Crystals that contain gallium: minimum optical phonon frequency, mean nearest-neighbour distance and maximum zone-centre phonon frequency without LO shift

For 6 crystals that contain gallium, I give the minimum optical phonon frequency, mean nearest-neighbour distance and maximum zone-centre phonon frequency without LO shift below. These are calculated values, obtained with HSE06+D3(BJ) as implemented in the unnamed plane-wave code.

| crystal | min. optical phonon at Γ (cm⁻¹) | mean nearest-neighbour distance (Å) | max. phonon at Γ, no LO shift (cm⁻¹) |
|---|---|---|---|
| Ga4Te3Se (Pm) | 50.4 | 2.51 | 301.27 |
| GaSe (C2/m) | 54.1 | 2.43 | 321.21 |
| GaInSeS2 (Cmc2_1) | 41.5 | 2.34 | 400.53 |
| GaS (C2/m) | 68.0 | 2.32 | 387.27 |
| GaInS3 (Cmc2_1) | 44.7 | 2.32 | 406.82 |
| GaInO3 (Cmc2_1) | 73.5 | 1.90 | 742.46 |

As a rule, the maximum zone-centre phonon frequency without LO shift is lower where the mean nearest-neighbour distance is larger, with some exceptions. GaInSeS2 and GaS do not fit the tendency. With 2.34 Å against 2.32 Å, GaInSeS2 has the larger mean nearest-neighbour distance, while its maximum zone-centre phonon frequency without LO shift of 400.53 cm⁻¹ is higher than the 387.27 cm⁻¹ of GaS.